### Crystals that contain selenium: mean nearest-neighbour distance and density

Here are mean nearest-neighbour distance and density for 14 crystals that contain selenium. None of these are measured. They were calculated with LAK in VASP. Note on the mass column: it is taken from the formula, not from the calculations.

```
crystal                     mean atomic mass (u)  mean nearest-neighbour distance (Å)  density (g/cm³)
Mg3Te2Se (Imm2)                             67.8                               2.6705              3.6
HgPbSe2 (R-3m)                             141.4                               3.0221              8.3
Cu2Se (Pn-3m)                               68.7                               2.2863              4.6
Cs2CdSeSO6 (R3m)                            53.2                               1.9758              4.8
VSe (WC type)                               65.0                               2.5315              6.8
Al2CdSe4 (I-4)                              68.9                               2.4526              4.2
Pb4TeSe3 (Pm-3m)                           149.2                               3.2073              7.5
Mg5Te3Se2 (I-4m2)                           66.2                               2.6962              3.5
Cd2TeSe (P3m1)                             107.8                               2.7575              5.3
SrSnSe3 (cubic perovskite)                  88.6                               2.8856              4.9
Mg6Te5Se (C2/m)                             71.9                               2.8834              4.6
MgHgTeSe (R3m)                             107.9                               2.7508              5.5
Pt2SeS (P4/mmm)                            125.3                               2.6099             11.7
ZrSe (NiAs type)                            85.1                               2.7873              6.8
```

The mean nearest-neighbour distance ranges from 1.9758 Å for Cs2CdSeSO6 to 3.2073 Å for Pb4TeSe3. Sort the crystals by mean nearest-neighbour distance. The mean atomic mass then mostly rises along the list. So a larger mean nearest-neighbour distance tends to go with a higher mean atomic mass. Compare Mg6Te5Se with Pt2SeS. Mg6Te5Se has the larger mean nearest-neighbour distance: 2.8834 Å against 2.6099 Å. Its mean atomic mass is lower, though: 71.9 u against 125.3 u.